## Crystals of four elements: calculated formation energy, density of states near the Fermi level and volume per atom

The table below lists the formation energy, density of states near the Fermi level and volume per atom of 10 crystals of four elements. All values were calculated with PBEsol in the unnamed code.

```
crystal     structure  formation energy (eV/atom)  DOS within 0.2 eV of the Fermi level (states/eV per atom)  volume per atom (Å³)
TiWCN          P4/mmm                      −0.691                                                      0.453                  9.81
TiNb2MoN4        P3m1                      −1.168                                                      0.437                 10.16
Mg2CdFeO4      P4/mmm                      −1.269                                                      0.385                 11.54
Sr2TiMoO6       Fm-3m                      −2.884                                                      0.313                 12.05
Al4Co2RhRu     I4/mmm                      −0.751                                                      0.282                 12.24
HfWMoC2           R3m                      −0.242                                                      0.670                 12.39
TaVMoP3           P-6                      −0.897                                                      0.474                 14.17
AlIn3PN3         P3m1                      −0.164                                                      0.096                 16.22
Si2SnPbC2        Imm2                       0.231                                                      0.192                 17.96
AlGa3Sb2N2         Cm                      −0.054                                                      0.196                 18.32
```

Crystals with a higher formation energy generally also had a larger volume per atom. An exception to this tendency was TiWCN: its formation energy was higher than that of Sr2TiMoO6 (−0.691 eV/atom against −2.884 eV/atom), yet its volume per atom was smaller (9.81 Å³ against 12.05 Å³).

The formation energy ranged from −2.884 eV/atom for Sr2TiMoO6 to 0.231 eV/atom for Si2SnPbC2. A mean formation energy of −1.581 eV/atom was found for the 3 crystals that contain titanium, and one of −0.449 eV/atom for the rest.